Using VASP at the LDA level, we calculated the maximum atomic spin moment and maximum gap near the Fermi level of 9 point defects in crystals that contain oxygen. The results are tabulated below. Structural relaxation was carried out separately, using r2SCAN, before the properties were calculated.

| crystal | crystal structure | defect | max. spin moment of an atom (μB) | max. gap near the Fermi level (eV) |
|---|---|---|---|---|
| TiO2 | I4_1/amd | Ag-doped, cell of 30 atoms | 0.30 | 1.0 |
| SnO2 | P4_2/mnm | Mn-doped, cell of 24 atoms | 2.67 | 1.0 |
| ZnSiO3 | Imm2 | 8.33% N | 0.45 | 1.8 |
| LaAlO3 | Cmcm | Ge-doped, cell of 30 atoms | 0.26 | 2.4 |
| TaNbAl2O8 | Pnc2 | W-doped, cell of 48 atoms | 0.62 | 2.5 |
| ZnAlGaO4 | Imma | Li-doped, cell of 28 atoms | 0.11 | 3.5 |
| SiO2 | C2 | H interstitial, cell of 25 atoms | 0.35 | 3.6 |
| LuAl2GaO6 | R3 | Al vacancy (site 2 of 2), cell of 39 atoms | 0.35 | 3.8 |
| SrSiO3 | C2/c | B-doped, cell of 30 atoms | 0.37 | 4.0 |

In terms of maximum atomic spin moment, the extremes are Mn-doped SnO2 (2.67 μB) and Li-doped ZnAlGaO4 (0.11 μB). In this table, the maximum gap near the Fermi level and the maximum atomic spin moment show no clear relationship.